## Computed effective electron mass and minimum optical phonon frequency for crystals of space group R3m

I ran rVV10 calculations in the unnamed plane-wave code for 9 crystals of space group R3m, and the table below gives the effective electron mass and minimum optical phonon frequency that came out of them.

| crystal | electron mass (mₑ) | min. optical phonon at Γ (cm⁻¹) |
|---|---|---|
| BiSbTeSe2 | 0.11 | 46 |
| InBiS3 | 0.24 | 43 |
| Sc2TeSe2 | 0.50 | 56 |
| Al2TeSe | 0.36 | 56 |
| InSbSe3 | 0.24 | 43 |
| MoSe2 | 0.65 | 158 |
| GeSb2Te2S2 | 0.20 | 36 |
| SnBiSbS4 | 0.23 | 28 |
| GeSb2Te3Se | 0.13 | 37 |

The effective electron mass follows the minimum optical phonon frequency fairly well, in the sense that crystals whose minimum optical phonon frequency is higher mostly have a larger effective electron mass too. BiSbTeSe2 and SnBiSbS4 go against the trend. With a minimum optical phonon frequency of 46 cm⁻¹, BiSbTeSe2 lies above SnBiSbS4 at 28 cm⁻¹, while its effective electron mass is smaller, at 0.11 mₑ against 0.23 mₑ.